Calculated maximum atomic spin moment and mean nearest-neighbour distance of 8 crystals that contain nickel (rSCAN, VASP).

\begin{tabular}{lrrr}
\hline
crystal & structure & max. spin moment of an atom (μB) & mean nearest-neighbour distance (Å) \\
\hline
MnNi2Sb & Heusler & 3.9 & 2.6067 \\
CoNi2Sn & Heusler & 1.8 & 2.5500 \\
MnNi & CsCl type & 3.8 & 2.5248 \\
EuNiGe3 & I4mm & 6.4 & 2.5029 \\
FeNi & P4/mmm & 2.9 & 2.5024 \\
Fe2CoNi & P4/mmm & 3.0 & 2.4520 \\
Sr2FeNiO6 & P4/mmm & 3.1 & 2.0431 \\
GdNi2B2C & I4/mmm & 6.8 & 1.8575 \\
\hline
\end{tabular}

Here the mean nearest-neighbour distance says little about the maximum atomic spin moment. EuNiGe3 and FeNi have nearly the same mean nearest-neighbour distance (2.5029 Å and 2.5024 Å) but a clearly different maximum atomic spin moment (6.4 μB and 2.9 μB).